I calculated the effective electron mass, formation energy and minimum direct gap of 10 crystals of space group P-3m1 with PBEsol. The program used was GPAW 26.7.0. The results are collected in the table. The mean atomic mass column was not calculated. It comes from the formula of each crystal.

```
crystal      electron mass (mₑ)  formation energy (eV/atom)  minimum direct gap (eV)  mean atomic mass (u)
Cs2NaI3                    0.32                     -1.5960                      3.6                111.58
Sr2GeTe3                   0.20                     -1.1265                      0.9                105.11
KTlBr2                     0.37                     -1.3515                      3.0                100.82
Rb4HfPtBr12                0.84                     -1.4541                      1.4                 93.02
KAgBr2                     0.29                     -1.0801                      2.2                 76.69
Ba3Hf2SnO9                 0.70                     -3.0539                      4.5                 68.78
Mg3Te2S                    0.25                     -0.9826                      1.2                 60.03
BaZn2F6                    0.61                     -2.6465                      4.2                 42.45
BaMg2F6                    0.48                     -3.4340                      5.9                 33.33
Ca2NF                      0.36                     -1.9889                      1.6                 28.29
```

Of all crystals in the table, BaMg2F6 has the largest minimum direct gap, at 5.9 eV. Sr2GeTe3 has the smallest minimum direct gap, at 0.9 eV. When the minimum direct gap is larger, the formation energy is usually lower.

Comparing KTlBr2 and Ca2NF shows an exception. The minimum direct gap is larger for KTlBr2 (3.0 eV) than for Ca2NF (1.6 eV). The formation energy, however, is higher for KTlBr2 (-1.3515 eV/atom) than for Ca2NF (-1.9889 eV/atom). Another case is KAgBr2 compared with Rb4HfPtBr12. Here KAgBr2 has 2.2 eV for the minimum direct gap and Rb4HfPtBr12 has 1.4 eV. For the formation energy, the value of KAgBr2 is -1.0801 eV/atom and that of Rb4HfPtBr12 is -1.4541 eV/atom. This means that KAgBr2 has the larger minimum direct gap but a higher formation energy. The 3 crystals that contain barium have a mean minimum direct gap of 4.9 eV. The other crystals have a mean minimum direct gap of 2.0 eV.